9 point defects in crystals that contain zirconium, each with its outward shift of the neighbours and maximum shift of a host atom. The numbers come from my SevenNet-0 calculations in SevenNet 0.13.0.

```
crystal    crystal structure                                                      defect  mean outward shift of neighbours (Å)  max. shift of a host atom (Å)
ZrTiSi4                 F222                         Ti-on-Zr antisite, cell of 36 atoms                                −0.074                          0.082
Zr2Al3In3              P-4m2  Al vacancy (next to 4 Al, 4 In and 4 Zr), cell of 31 atoms                                −0.006                          0.197
ZrAlB4                  Pmmm                         Zr-on-Al antisite, cell of 24 atoms                                 0.009                          0.099
ZrNbCN                P4/mmm                           N-on-C antisite, cell of 32 atoms                                 0.034                          0.116
ZrHf3O8                 Pmm2           Zr-on-Hf antisite (site 1 of 2), cell of 24 atoms                                 0.039                          0.050
Zr3CN2                 P-3m1                                 N vacancy, cell of 23 atoms                                 0.040                          0.044
ZrTiN2                  R-3m                         Zr-on-Ti antisite, cell of 28 atoms                                 0.049                          0.051
ZrTaC2                  R-3m                                Ta vacancy, cell of 27 atoms                                 0.113                          0.123
ZrHfGe2O8              I-4m2           Zr-on-Ge antisite (site 2 of 2), cell of 36 atoms                                 0.166                          0.175
```

The outward shift of the neighbours is largest for the Zr-on-Ge antisite in ZrHfGe2O8, with 0.166 Å, and smallest for the Ti-on-Zr antisite in ZrTiSi4, with −0.074 Å. The maximum shift of a host atom and the outward shift of the neighbours show no clear connection here.